Crystals of space group P3m1: elastic constant C33, elastic constant C11 and density

For 9 crystals of space group P3m1, the table gives the elastic constant C33, elastic constant C11 and density. These are calculated values, obtained with MACE-MPA-0 in MACE 0.3.16. A word of caution: whether all of these crystals can be made is not something these calculations show. Some of them have never left the paper.

```
crystal,C33 (GPa),C11 (GPa),density (g/cm³)
HfTiRuN3,179.86,311.55,9.8
CrCoAsP,192.96,142.55,6.7
GaBPN,229.46,196.99,4.3
CoRh7Ru6,498.24,568.67,11.9
Mg2Zn3CdS6,107.57,92.09,3.4
Nb3CrMoN5,722.64,562.22,8.0
AlIn2Bi3,51.76,51.27,6.6
Mn2TeSe,66.95,57.56,4.4
NaLiS2,56.97,45.26,2.0
```

There is a general tendency for a higher density to go with a higher elastic constant C11. Do not expect it to hold for every pair. The trend does not hold for AlIn2Bi3 compared with GaBPN. Although AlIn2Bi3 has the higher density, 6.6 g/cm³ against 4.3 g/cm³, its elastic constant C11 of 51.27 GPa is lower than the 196.99 GPa of GaBPN.